## Point defects in crystals that contain molybdenum: maximum gap near the Fermi level and change in volume per atom

The table below covers 11 point defects in crystals that contain molybdenum and gives the maximum gap near the Fermi level and change in volume per atom of each. PBE+D3(BJ) calculations in the unnamed code supply every value.

| crystal | crystal structure | defect | max. gap near the Fermi level (eV) | change in volume (%) |
|---|---|---|---|---|
| WMoSe3S | P3m1 | 25% Bi | 0.773 | 3.453 |
| W2Mo2Se7S | Cm | 12.5% V | 0.721 | -0.679 |
| MoSe2 | R3m | As-doped, −0.75% biaxial strain in the (0001) plane, cell of 36 atoms | 0.621 | -1.851 |
| MoSeS | P-6m2 | Nb-doped, cell of 24 atoms | 0.578 | 0.442 |
| Mo4Se5S3 | Cm | Ta-doped, cell of 24 atoms | 0.557 | 0.420 |
| MoTe4Br | P-1 | Sb-doped, cell of 24 atoms | 0.515 | -1.233 |
| WMo3SeS7 | P3m1 | I-doped, cell of 48 atoms | 0.470 | 1.154 |
| MoS2 | P6_3/mmc | Sc-doped, +0.75% biaxial strain in the (0001) plane, cell of 24 atoms | 0.421 | -0.671 |
| WMoS4 | P-3m1 | P-doped, cell of 48 atoms | 0.318 | -0.542 |
| WMoTe2Se2 | P3m1 | Sb-doped, cell of 24 atoms | 0.228 | 3.300 |
| Mo4TeSe4S3 | Pm | As-doped, cell of 24 atoms | 0.212 | -1.161 |

The maximum gap near the Fermi level ranges from 0.212 eV for As-doped Mo4TeSe4S3 to 0.773 eV for WMoSe3S with 25% Bi. The maximum gap near the Fermi level and the change in volume per atom show no clear relation in this table. The 3 crystals that contain tellurium have a mean maximum gap near the Fermi level of 0.318 eV. The others average 0.557 eV.